For 10 crystals of the Cu3Au type, the bulk modulus, maximum zone-centre phonon frequency without LO shift, lattice parameter a and minimum optical phonon frequency were calculated with MACE-MPA-0, using MACE 0.3.16, and are given below.

```
crystal  bulk modulus (GPa)  max. phonon at Γ, no LO shift (cm⁻¹)   a (Å)  min. optical phonon at Γ (cm⁻¹)
AuRh3                206.30                                   185  3.9147                              114
Ag3Pd                100.24                                   162  4.1008                              107
MgIn3                 36.58                                   156  4.6499                               63
LuGa3                 71.48                                   173  4.2088                               82
AgMo3                240.57                                   201  3.9949                              117
VAg3                  73.32                                   142  4.1345                               84
ScPt3                193.02                                   213  4.0208                              110
Al3In                 53.67                                   219  4.2238                              100
ZrNi3                177.69                                   233  3.7630                              144
TaCu3                127.98                                   164  3.8213                               70
```

No crystal in the table had a minimum optical phonon frequency above that of ZrNi3, which was 144 cm⁻¹, or below that of MgIn3, which was 63 cm⁻¹. In most cases, a higher minimum optical phonon frequency went with a higher bulk modulus. One counterexample was Al3In, whose minimum optical phonon frequency of 100 cm⁻¹ was higher than that of TaCu3, at 70 cm⁻¹. Its bulk modulus, 53.67 GPa, was nevertheless lower than the 127.98 GPa found for TaCu3.